## Table of ionisation energy, electron affinity and band gap: films that contain platinum

Below are the ionisation energy, electron affinity and band gap of 9 films that contain platinum, as calculated using PBEsol in GPAW 26.7.0.

| crystal | crystal structure | film | ionisation energy (eV) | electron affinity (eV) | band gap (eV) |
|---|---|---|---|---|---|
| Ba2PtH6(110) | Cmce | 5.4 Å | 3.7 | 1.71 | 2.0 |
| PtTeSe(11-20) | P3m1 | 3.9 Å | 4.2 | 4.13 | 0.0 |
| PtS2(001) | Pnnm | 3.7 Å | 4.8 | 4.00 | 0.8 |
| ZnPtAs2(11-20) | R3m | 4.0 Å | 5.0 | 4.61 | 0.3 |
| Pt3S2O(101) | – | 9 Å, O at the surface | 5.3 | 5.03 | 0.3 |
| PtS(101) | – | 9 Å, S at the surface | 5.4 | 5.13 | 0.3 |
| PtSnS(001) | P2_13 | 6.1 Å | 5.5 | 4.63 | 0.8 |
| PtI2(010) | P2_1/c | 17.0 Å | 5.5 | 5.03 | 0.5 |
| PtGeSe(100) | Pca2_1 | 6.0 Å | 5.5 | 4.67 | 0.9 |

Crystals whose electron affinity is larger mostly show a higher ionisation energy as well. Pt3S2O(101) and PtSnS(001) are an exception: the electron affinity of Pt3S2O(101) is larger (5.03 eV against 4.63 eV), but its ionisation energy of 5.3 eV is lower than that of PtSnS(001) (5.5 eV). PtS(101) and PtGeSe(100) are a further exception: PtS(101) has the larger electron affinity (5.13 eV against 4.67 eV), yet its ionisation energy, at 5.4 eV, is lower than that of PtGeSe(100) at 5.5 eV. The largest electron affinity belongs to PtS(101) (5.13 eV) and the smallest to Ba2PtH6(110) (1.71 eV).